Calculated mean nearest-neighbour distance and lattice parameter c of crystals of space group I4/mmm

We calculate the mean nearest-neighbour distance and lattice parameter c of 8 crystals of space group I4/mmm with PBEsol+D3(BJ) in GPAW 26.7.0, and the following table reports the results.

| crystal | mean nearest-neighbour distance (Å) | c (Å) |
|---|---|---|
| CeCu2Si2 | 2.48 | 9.6410 |
| MgAu2 | 2.76 | 8.9122 |
| GaAu2 | 2.73 | 8.8307 |
| AlAu2 | 2.70 | 8.7703 |
| CsN2 | 1.77 | 7.1341 |
| RbN2 | 1.71 | 6.7732 |
| BaN2 | 1.71 | 6.5432 |
| SrN2 | 1.65 | 6.1929 |

The mean nearest-neighbour distance spans a range from 1.65 Å for SrN2 to 2.76 Å for MgAu2. The table shows a general tendency for the lattice parameter c to rise as the mean nearest-neighbour distance rises. GaAu2 and CeCu2Si2 depart from the trend. With a mean nearest-neighbour distance of 2.73 Å, GaAu2 exceeds CeCu2Si2 (2.48 Å), yet the lattice parameter c of GaAu2, 8.8307 Å, is smaller than that of CeCu2Si2, 9.6410 Å.